Films that contain aluminium, computed ionisation energy, electron affinity and minimum direct gap

Calculated ionisation energy, electron affinity and minimum direct gap for 8 films that contain aluminium follow. Method: PBEsol, program: CP2K 2026.2. Before this step, each structure was relaxed with r2SCAN.

| crystal | crystal structure | film | ionisation energy (eV) | electron affinity (eV) | minimum direct gap (eV) |
|---|---|---|---|---|---|
| NbAlO4(001) | C2/m | 6.2 Å | 6.9 | 3.258 | 3.6 |
| Al4GaSb2As3(11-20) | R3m | 4.2 Å | 5.4 | 3.738 | 1.7 |
| AlAs(110) | zinc blende | 8.0 Å | 5.4 | 4.275 | 1.6 |
| AlGa2InP4(010) | Cm | 5.9 Å | 5.8 | 4.644 | 1.2 |
| AlInCu2O4(10-10) | P-3m1 | 5.3 Å | 5.0 | 4.540 | 1.1 |
| Al2InSb3(100) | I-4m2 | 11.1 Å | 4.7 | 4.232 | 0.8 |
| Al2PN(11-20) | R3m | 5.2 Å | 5.3 | 4.539 | 0.8 |
| Al2B3As5(100) | C2 | 4.1 Å | 4.5 | 4.177 | 0.6 |

Of all entries, NbAlO4(001) shows the largest minimum direct gap (3.6 eV) and Al2B3As5(100) the smallest (0.6 eV). Crystals with a larger minimum direct gap mostly have a higher ionisation energy as well. Al4GaSb2As3(11-20) and AlGa2InP4(010) break the pattern. Minimum direct gap: 1.7 eV for Al4GaSb2As3(11-20), 1.2 eV for AlGa2InP4(010). Ionisation energy: 5.4 eV for Al4GaSb2As3(11-20), 5.8 eV for AlGa2InP4(010), so the ionisation energy of Al4GaSb2As3(11-20) is lower.